This table holds volume per atom, formation energy, effective electron mass and lattice parameter c of 8 crystals of space group P31m, all worked out by calculation in CP2K with PBE.

```
crystal     volume per atom (Å³)  formation energy (eV/atom)  electron mass (mₑ)  c (Å)
GaIn5P6                    25.67                      -0.294                0.05  6.837
AlGa2In3N6                 13.84                      -0.273                0.07  5.565
SiGe2Pb3C6                 15.40                       1.018                0.12  5.799
Al6SbAs3P2                 23.65                      -0.486                0.16  6.657
B6Sb3AsP2                  15.46                       0.201                0.33  5.813
Si5GeC6                    10.77                      -0.153                0.35  5.123
Si5SnC6                    11.34                      -0.041                0.37  5.205
TiSi5C6                    10.91                      -0.201                0.65  5.072
```

Broadly, as the lattice parameter c rises here, the effective electron mass falls. Al6SbAs3P2 goes against this. Its lattice parameter c is larger than that of AlGa2In3N6 (6.657 Å against 5.565 Å), yet its effective electron mass is larger (0.16 mₑ against 0.07 mₑ). The smallest effective electron mass is that of GaIn5P6, 0.05 mₑ. The largest is that of TiSi5C6, 0.65 mₑ. Taking the 4 crystals that contain carbon, the effective electron mass averages 0.37 mₑ, against 0.15 mₑ for the remainder.

A calculated crystal is not necessarily one that can be made, and some of those here exist only on paper.